Surface energy and mean nearest-neighbour distance for a set of films that contain nickel

Listed below are the surface energy and mean nearest-neighbour distance of 15 films that contain nickel. All values were obtained from PET-OMat-S calculations in UPET 0.3.1.

| crystal | crystal structure | film | surface energy (J/m²) | mean nearest-neighbour distance (Å) |
|---|---|---|---|---|
| CoNiSi2(010) | Pmc2_1 | 11.7 Å | 2.90 | 2.2600 |
| Ta2Ni3(100) | P4/nmm | 7.8 Å | 2.82 | 2.5215 |
| VNi2(010) | Immm | 5.3 Å | 2.82 | 2.4870 |
| FeNi2(110) | I4/mmm | 3.5 Å | 2.41 | 2.4212 |
| TiGaNi(10-10) | P-62m | 5.8 Å | 2.09 | 2.4809 |
| NiCu(110) | CsCl type | 9.8 Å | 1.87 | 2.4254 |
| Ni2SiGe(010) | Pmc2_1 | 11.5 Å | 1.80 | 2.3046 |
| NiPd(110) | P4/mmm | 7.5 Å | 1.77 | 2.5683 |
| Al3Ni2(0001) | P-3m1 | 9.7 Å | 1.66 | 2.4229 |
| TiAl2Ni3(11-20) | P-3m1 | 4.1 Å | 1.64 | 2.4244 |
| CaNi2Si(10-10) | P6_3/mmc | 10.3 Å | 1.61 | 2.4489 |
| NbInNi2(110) | P4/mmm | 6.6 Å | 1.31 | 2.5822 |
| NiAs2(100) | Pnnm | 7.1 Å | 1.17 | 2.2860 |
| Al6Ni(11-20) | R-3m | 7.1 Å | 1.07 | 2.6135 |
| NiPdSi2(110) | P4mm | 9.1 Å | 0.75 | 2.3661 |

No clear relation between the surface energy and the mean nearest-neighbour distance is apparent in this table. Of the crystals in the table, CoNiSi2(010) has the highest surface energy (2.90 J/m²) and NiPdSi2(110) the lowest surface energy (0.75 J/m²).